## Values of surface energy and mean nearest-neighbour distance in films that contain oxygen

Here are 8 films that contain oxygen with their surface energy and mean nearest-neighbour distance. The values were calculated with SevenNet-l3i5, using SevenNet 0.13.0.

| crystal | crystal structure | film | surface energy (J/m²) | mean nearest-neighbour distance (Å) |
|---|---|---|---|---|
| NaAgO(110) | half-Heusler | 8.1 Å | 0.176 | 2.2593 |
| Ga2O3(100) | C2/m | 12.1 Å | 0.436 | 1.8858 |
| Ce2O3(0001) | P-3m1 | 11.9 Å | 0.655 | 2.3701 |
| LaYO3(11-20) | P3m1 | 3.8 Å | 0.845 | 2.1881 |
| In2CO(11-20) | R3m | 7.4 Å | 0.985 | 2.1381 |
| MgZnO2(11-20) | P3m1 | 8.2 Å | 1.104 | 1.9467 |
| GeO2(001) | P4_32_12 | 7.3 Å | 1.365 | 1.7234 |
| Al2O3(11-20) | R-3 | 9.6 Å | 1.619 | 1.8221 |

Al2O3(11-20) has the highest surface energy in the table, at 1.619 J/m². The lowest surface energy belongs to NaAgO(110), at 0.176 J/m². The surface energy and the mean nearest-neighbour distance mostly move in opposite directions here, with a higher surface energy usually meaning a smaller mean nearest-neighbour distance. An example that does not fit is LaYO3(11-20), whose surface energy of 0.845 J/m² is higher than the 0.436 J/m² of Ga2O3(100), while its mean nearest-neighbour distance, at 2.1881 Å, is larger than the 1.8858 Å of Ga2O3(100).